## Crystals that contain gallium: calculated mean nearest-neighbour distance and shear modulus

For 13 crystals that contain gallium, the mean nearest-neighbour distance and shear modulus listed in the table are results of calculations carried out with UPET at the PET-OMAD-S level. The mean atomic mass given in the table is not a calculated result but follows directly from the chemical formula.

```
crystal	mean nearest-neighbour distance (Å)	mean atomic mass (u)	shear modulus (GPa)
YGa5N6 (P2/m)	2.099	43.5	99.7
AlGa3SbP3 (Pmm2)	2.403	56.4	36.8
Hf3Ga2Cu4 (P-62m)	2.514	103.2	64.1
Al2Ga5Bi3As4 (R3m)	2.528	94.9	24.8
Al2Ga2InSb5 (Cm)	2.668	91.7	25.2
ZnGaCu (Pmmm)	2.473	66.2	34.0
Sc4Ga3PN8 (Pm)	1.922	33.3	49.7
Ga5InAs2P4 (P1)	2.384	61.4	38.7
AlGa2InSb4 (P-42m)	2.679	96.0	25.7
Sc3Ga2InN6 (Cm)	2.164	39.4	115.8
Al3GaSb3As (R3m)	2.557	73.9	30.1
Ga7SbAs5P (R3m)	2.443	72.5	35.9
Ga2In4Sb5N (P3m1)	2.564	101.8	13.0
```

On the whole, the mean nearest-neighbour distance and the shear modulus move in opposite directions: where the mean nearest-neighbour distance is larger, the shear modulus is usually lower. One departure from the trend concerns Hf3Ga2Cu4 and AlGa3SbP3. Although the mean nearest-neighbour distance of Hf3Ga2Cu4 is larger, at 2.514 Å compared with 2.403 Å, its shear modulus is higher, 64.1 GPa against 36.8 GPa.